This memo covers 12 crystals of two elements. Their minimum optical phonon frequency and electronic permittivity were calculated with the unnamed code using r2SCAN+D3(BJ), and the results are tabulated below.

```json
[
  {"crystal": "Li2O (antifluorite)", "min. optical phonon at Γ (cm⁻¹)": 485.2, "electronic relative permittivity": 2.7},
  {"crystal": "GeN2 (Pa-3)", "min. optical phonon at Γ (cm⁻¹)": 228.9, "electronic relative permittivity": 6.6},
  {"crystal": "GeO2 (rutile)", "min. optical phonon at Γ (cm⁻¹)": 164.3, "electronic relative permittivity": 4.0},
  {"crystal": "GeO2 (P3_121)", "min. optical phonon at Γ (cm⁻¹)": 124.0, "electronic relative permittivity": 3.0},
  {"crystal": "SnO2 (rutile)", "min. optical phonon at Γ (cm⁻¹)": 112.7, "electronic relative permittivity": 4.1},
  {"crystal": "Ge3N4 (P6_3/m)", "min. optical phonon at Γ (cm⁻¹)": 112.6, "electronic relative permittivity": 4.7},
  {"crystal": "Mg3P2 (Pn-3m)", "min. optical phonon at Γ (cm⁻¹)": 24.7, "electronic relative permittivity": 6.9},
  {"crystal": "WSe2 (P6_3/mmc)", "min. optical phonon at Γ (cm⁻¹)": 22.5, "electronic relative permittivity": 11.8},
  {"crystal": "Mg3As2 (Pn-3m)", "min. optical phonon at Γ (cm⁻¹)": -30.9, "electronic relative permittivity": 7.8},
  {"crystal": "TiO2 (P6_222)", "min. optical phonon at Γ (cm⁻¹)": -49.1, "electronic relative permittivity": 3.4},
  {"crystal": "SnO2 (P6_222)", "min. optical phonon at Γ (cm⁻¹)": -95.3, "electronic relative permittivity": 2.8},
  {"crystal": "GeO2 (P6_222)", "min. optical phonon at Γ (cm⁻¹)": -117.5, "electronic relative permittivity": 2.6}
]
```

Of the crystals listed, Li2O has the highest minimum optical phonon frequency (485.2 cm⁻¹) and GeO2 (P6_222) the lowest (-117.5 cm⁻¹). The minimum optical phonon frequency shows no clear dependence on the electronic permittivity in these results. For clarity, any negative phonon frequency listed in the table stands for an imaginary mode and signifies that the structure is not stable in this form.